**Density, static permittivity and c-axis lattice thermal conductivity at 300 K of crystals that contain lithium**

The table below lists the density, static permittivity and c-axis lattice thermal conductivity at 300 K of 8 crystals that contain lithium. All values were calculated with PBEsol in VASP.

```
crystal   structure  density (g/cm³)  static relative permittivity  c-axis lattice thermal conductivity at 300 K (W/(m K))
LiInS2         R-3m              4.2                            23                                                    1.12
Li2SnN2       P-3m1              5.3                            17                                                    6.37
LiNbO2     P6_3/mmc              5.8                            14                                                    5.03
Li8SnO6         R-3              3.4                            11                                                    5.52
Li4BrN         R-3m              2.5                            10                                                    2.86
LiAlC2O6        R-3              2.9                             8                                                    3.91
Li4SeS       P4/mmm              2.4                             8                                                    7.19
Li6SeS2      I4/mmm              2.1                             8                                                    5.45
```

The table shows a tendency for the static permittivity to grow as the density grows. The tendency does not hold for LiNbO2 and LiInS2. Of the two, LiNbO2 has the higher density, at 5.8 g/cm³ compared with 4.2 g/cm³. Its static permittivity, however, is lower: 14 compared with 23.